# Calculated gap between filled and empty levels and defect formation energy of fluorine interstitials in crystals that contain oxygen

For 20 fluorine interstitials in crystals that contain oxygen, I calculated the gap between filled and empty levels and defect formation energy with PBEsol as implemented in GPAW 26.7.0. The results are collected in the following table.

```
crystal     crystal structure                            defect  gap between filled and empty levels (eV)  defect formation energy (eV)
ZnIn2O4                spinel  F interstitial, cell of 29 atoms                                     0.000                          0.55
MgSiO3                   C2/m  F interstitial, cell of 31 atoms                                     0.000                          1.32
ZrHf2GeO8               I-42m  F interstitial, cell of 25 atoms                                     0.000                          0.94
ScAl2InO6                  R3  F interstitial, cell of 41 atoms                                     0.000                          1.75
VO2                      Pnma  F interstitial, cell of 25 atoms                                     0.000                         -2.61
NiO                      R-3m  F interstitial, cell of 29 atoms                                     0.095                          1.57
ZrHfTiGeO8                I-4  F interstitial, cell of 25 atoms                                     0.105                          1.21
Mg2SiGeO6                  Cm  F interstitial, cell of 31 atoms                                     0.182                          0.58
Hf2SiGeO8                 I-4  F interstitial, cell of 25 atoms                                     0.379                          1.85
Mg2VBO6                    R3  F interstitial, cell of 41 atoms                                     0.412                          0.42
SnO2                 P4_2/mnm  F interstitial, cell of 25 atoms                                     0.506                          1.17
Si3GeO8                    C2  F interstitial, cell of 25 atoms                                     0.549                          0.48
Si3PbO8                    C2  F interstitial, cell of 25 atoms                                     0.716                          0.07
GeO2                   P3_221  F interstitial, cell of 28 atoms                                     0.820                          0.40
TiO2                 P4_2/mnm  F interstitial, cell of 25 atoms                                     0.885                          1.08
GeSn3O8                  Pmmm  F interstitial, cell of 25 atoms                                     0.941                          1.11
ScNb2InO8                  P2  F interstitial, cell of 25 atoms                                     0.964                          0.61
Hf3TiO8                 I-42m  F interstitial, cell of 25 atoms                                     0.977                          0.80
GeSnO4                   Cmmm  F interstitial, cell of 25 atoms                                     1.069                          1.46
SiGeO4                   Cmmm  F interstitial, cell of 25 atoms                                     1.151                          3.80
```

For these crystals, knowing the defect formation energy says little about the gap between filled and empty levels. I find a mean gap between filled and empty levels of 0.839 eV for the 3 crystals that contain tin, and 0.426 eV for the rest. Each defect is neutral. Atoms added or removed are exchanged with the pure elements, and the energies are given on that basis.